For 18 crystals of two elements, Fermi velocity and density of states near the Fermi level as calculated with vdW-DF-cx using VASP. Structures were relaxed beforehand with PBE.

| crystal | structure | mean Fermi velocity (×10⁵ m/s) | DOS within 0.2 eV of the Fermi level (states/eV per atom) |
|---|---|---|---|
| TiTa | Cmmm | 3.5 | 1.825 |
| ZrHf | R-3m | 4.4 | 1.530 |
| Li3In | I4/mmm | 7.8 | 0.390 |
| In2Au | R3m | 10.6 | 0.437 |
| NbW2 | Fmmm | 7.8 | 0.457 |
| ZnIn | Pmma | 11.7 | 0.392 |
| Ag3W | I4/mmm | 2.2 | 0.989 |
| In2Pd | R3m | 7.5 | 0.425 |
| ZnCu | Pmma | 11.8 | 0.257 |
| TiSi | Cmmm | 4.3 | 0.598 |
| In2Cu | R3m | 10.4 | 0.408 |
| Pt3W | I4/mmm | 4.1 | 0.719 |
| In2Ag | R3m | 9.6 | 0.395 |
| MgZn | Pmma | 9.8 | 0.304 |
| ZnPb | Pmma | 10.6 | 0.422 |
| CuO | P4_2/mmc | 2.9 | 0.565 |
| TiW | Cmmm | 4.0 | 1.417 |
| FeRu | CsCl type | 3.6 | 1.427 |

Density of states near the Fermi level is highest for TiTa (1.825 states/eV per atom) and lowest for ZnCu (0.257 states/eV per atom). Mostly, a crystal with a higher Fermi velocity has a lower density of states near the Fermi level. ZrHf and CuO go against this. ZrHf has the higher Fermi velocity (4.4 ×10⁵ m/s against 2.9 ×10⁵ m/s) but a higher density of states near the Fermi level (1.530 states/eV per atom against 0.565 states/eV per atom).